**Table of change in volume per atom, maximum atomic spin moment and distance to the site's neighbours for point defects in crystals that contain titanium**

The table below lists change in volume per atom, maximum atomic spin moment and distance to the site's neighbours for 9 point defects in crystals that contain titanium, calculated with PBEsol in the unnamed code.

| crystal | crystal structure | defect | change in volume (%) | max. spin moment of an atom (μB) | mean distance to neighbours (Å) |
|---|---|---|---|---|---|
| TiZnO3 | R3c | Cu-doped, cell of 40 atoms | -0.08 | 0.6 | 2.088 |
| Ba2ZrTiO6 | Fm-3m | N-doped, cell of 40 atoms | 0.55 | 0.5 | 2.061 |
| TiAlCo2 | Heusler | Cd-doped, cell of 32 atoms | 1.16 | 0.5 | 2.585 |
| TiNi4GeO8 | F-43m | 3.12% N | -0.25 | 1.5 | 1.881 |
| Y2Ti2O7 | Fd-3m | P-doped, cell of 44 atoms | 4.71 | 0.3 | 2.393 |
| Ti2CrN3 | Immm | 10% Bi | 5.35 | 1.8 | 2.284 |
| SrTiO3 | cubic perovskite | 7.14% Gd | 2.27 | 6.7 | 2.166 |
| Ba2HfTiO6 | Pmm2 | 8.33% N | 0.26 | 0.5 | 1.938 |
| ZrTi5CrN7 | I4mm | 10% Fe | -0.96 | 1.9 | 2.087 |

Distance to the site's neighbours and change in volume per atom tend to rise together: where distance to the site's neighbours is larger, change in volume per atom is usually larger. Cu-doped TiZnO3 and N-doped Ba2ZrTiO6 run against this tendency. Cu-doped TiZnO3 has the larger distance to the site's neighbours, 2.088 Å against 2.061 Å, yet its change in volume per atom is smaller: -0.08 % against 0.55 %. At the top of the change in volume per atom range is Ti2CrN3 with 10% Bi with 5.35 %. At the bottom is ZrTi5CrN7 with 10% Fe with -0.96 %.